# Density, formation energy and lattice parameter a in a set of crystals of space group R3 that contain tellurium

Below are 8 crystals of space group R3 that contain tellurium. Their density, formation energy and lattice parameter a come from PBE+D3(BJ) calculations carried out in VASP.

\begin{tabular}{lrrr}
\hline
crystal & density (g/cm³) & formation energy (eV/atom) & a (Å) \\
\hline
Ni3P3TeCl3 & 4.25 & -0.22 & 5.819 \\
MgTeO & 5.53 & -1.33 & 8.243 \\
Cr2SiGeTe6 & 6.10 & -0.18 & 6.791 \\
VRhGe2Te6 & 6.84 & -0.18 & 6.872 \\
ZrHfTiTe6 & 7.29 & -0.79 & 6.625 \\
Hf3TeSe5 & 7.75 & -1.24 & 6.486 \\
Pt3TeSe5 & 9.95 & -0.38 & 6.617 \\
Pt3Te5Se & 10.25 & -0.39 & 6.938 \\
\hline
\end{tabular}

Knowing the lattice parameter a of a crystal in this table says little about its formation energy.